Calculated refractive index at 193 nm and mean nearest-neighbour distance of crystals of three elements

Listed below are 6 crystals of three elements with their refractive index at 193 nm and mean nearest-neighbour distance, as obtained from PBEsol calculations in GPAW.

\begin{tabular}{lrrr}
\hline
crystal & structure & refractive index at 193 nm & mean nearest-neighbour distance (Å) \\
\hline
NbTlF8 & Amm2 & 1.8 & 1.99 \\
SrSnO3 & I4/mcm & 2.5 & 2.16 \\
NiIrGe2 & P2\_1/c & 1.7 & 2.39 \\
CdPbP2 & P-4m2 & 1.1 & 2.56 \\
Y3AlN & Pm-3m & 1.3 & 2.56 \\
NbCo2Ag & Heusler & 1.0 & 2.58 \\
\hline
\end{tabular}

The highest refractive index at 193 nm in the table is found for SrSnO3 (2.5), the lowest for NbCo2Ag (1.0). For most crystals in the table, a larger mean nearest-neighbour distance is accompanied by a lower refractive index at 193 nm. One deviation is found for SrSnO3 and NbTlF8. The mean nearest-neighbour distance is 2.16 Å for SrSnO3 and 1.99 Å for NbTlF8, while the refractive index at 193 nm is 2.5 and 1.8, so the refractive index at 193 nm of SrSnO3 is higher despite its larger mean nearest-neighbour distance.